Here we look at 6 crystals of space group P-4m2. Their band gaps were calculated with PBEsol+SOC, using GPAW, and are given in the table. The structures we used were relaxed beforehand with a different method, PBE. The mean atomic mass in the table is not a calculated result, since it follows directly from the formula.

```
crystal     band gap (eV)  mean atomic mass (u)
GaAlP2                1.5                 39.66
Al2GaInP4             1.5                 45.30
AlInP2                1.4                 50.94
AlGaIn2As4            0.0                 78.25
Zn2TeSe               0.5                 84.33
AlGaIn2Sb4            0.0                101.67
```

The 3 crystals that contain phosphorus have a mean band gap of 1.5 eV, compared with 0.2 eV for the others. Crystals with a higher mean atomic mass mostly have a smaller band gap. This does not hold for Zn2TeSe and AlGaIn2As4, though: the mean atomic mass of Zn2TeSe is higher (84.33 u compared with 78.25 u), yet its band gap is larger than that of AlGaIn2As4 (0.5 eV compared with 0.0 eV).